# Crystals of space group Cmmm: band gaps

The table below lists the band gaps of 7 crystals of space group Cmmm, as calculated with WC in PySCF. The crystal structures had been relaxed with PBEsol before these calculations. Unlike the other columns, the mean atomic mass was not calculated but derived from the formula.

```
crystal  band gap (eV)  mean atomic mass (u)
NbInO4           1.971                 45.29
LaNbO4           1.904                 49.30
NbBiO4           1.331                 60.98
InTl2I3          0.771                150.71
NbSbO4           0.293                 46.44
W3Mo             0.000                161.87
WMo              0.000                139.90
```

The 4 crystals that contain niobium have a mean band gap of 1.375 eV, the others one of 0.257 eV. For most entries, a higher mean atomic mass is accompanied by a smaller band gap. An exception is found in NbBiO4 and NbSbO4: NbBiO4 has the higher mean atomic mass of the two (60.98 u against 46.44 u), yet its band gap is larger than that of NbSbO4 (1.331 eV against 0.293 eV).